**Tabulated density, mean nearest-neighbour distance and effective hole mass for crystals that contain indium**

The following table gives the calculated density, mean nearest-neighbour distance and effective hole mass of 17 crystals that contain indium. The calculations were carried out with PBE in VASP. It should be borne in mind that the mean atomic mass is determined by the chemical formula alone and was not calculated.

```
crystal      structure  density (g/cm³)  mean nearest-neighbour distance (Å)  hole mass (mₑ)  mean atomic mass (u)
Al2In5N7          R-3m             7.35                                2.254             0.7                 51.87
InBN2               Cm             6.14                                1.744             0.4                 38.41
Al4In3As2P5         Cm             3.78                                2.446             0.4                 54.08
YAl2In3N6           Cm             5.50                                2.007             1.3                 47.61
Al2GaInSb4       I-42m             4.77                                2.713             0.1                 90.69
Al3GaInN5          R3m             4.69                                1.929             0.7                 33.55
Al4InN5            R3m             4.17                                1.917             0.7                 29.28
In3SbS4          I-43m             4.21                                2.676             0.5                 74.31
AlInBN3           P3m1             5.00                                1.775             0.6                 32.44
GaIn5P6           P31m             4.52                                2.498             0.1                 69.14
Hf2InAgO6        I-42m             8.68                                2.155             2.3                 67.57
Al3In2Sb4As       Imm2             4.65                                2.687             0.1                 87.25
Sc4GaInN6         Pmmn             5.37                                2.208             0.5                 37.37
Ga3InN4             Pc             6.19                                1.987             0.3                 47.50
Ga3InP4           P3m1             4.19                                2.407             0.3                 55.99
AlIn4P5            R3m             4.22                                2.513             0.2                 64.11
Sc5In2N7          R-3m             5.48                                2.279             0.4                 39.46
```

Crystals with a higher mean atomic mass tend to have a larger mean nearest-neighbour distance as well. An exception is provided by Hf2InAgO6 and Al4In3As2P5. The mean atomic mass is higher for Hf2InAgO6, at 67.57 u compared with 54.08 u, yet the mean nearest-neighbour distance of Hf2InAgO6 is smaller, at 2.155 Å compared with 2.446 Å.